Calculated maximum zone-centre phonon frequency without LO shift and band gap are given here for 8 crystals that contain magnesium. The method is TPSS, and the program is VASP 6.6.1.

| crystal | structure | max. phonon at Γ, no LO shift (cm⁻¹) | band gap (eV) |
|---|---|---|---|
| Mg4ZrN4 | P-43m | 654.48 | 2.45 |
| Mg4HfN4 | P-43m | 665.06 | 2.31 |
| MgAlSe2I | P2/m | 370.98 | 1.26 |
| KYMgN2 | P-4m2 | 506.57 | 1.11 |
| Mg2Si | antifluorite | 274.71 | 0.16 |
| Mg2Sn | antifluorite | 216.02 | 0.00 |
| MgAgSn | half-Heusler | 192.98 | 0.00 |
| MgAg | CsCl type | 209.40 | 0.00 |

The maximum zone-centre phonon frequency without LO shift is highest for Mg4HfN4 (665.06 cm⁻¹). It is lowest for MgAgSn (192.98 cm⁻¹). A larger band gap mostly goes with a higher maximum zone-centre phonon frequency without LO shift. This is a tendency, not a strict rule. One exception is Mg4ZrN4. Its band gap of 2.45 eV exceeds the 2.31 eV of Mg4HfN4. Its maximum zone-centre phonon frequency without LO shift, 654.48 cm⁻¹, is nevertheless lower than the 665.06 cm⁻¹ of Mg4HfN4. The mean maximum zone-centre phonon frequency without LO shift is 608.70 cm⁻¹ for crystals that contain nitrogen. There are 3 of them. The remaining crystals average 252.82 cm⁻¹.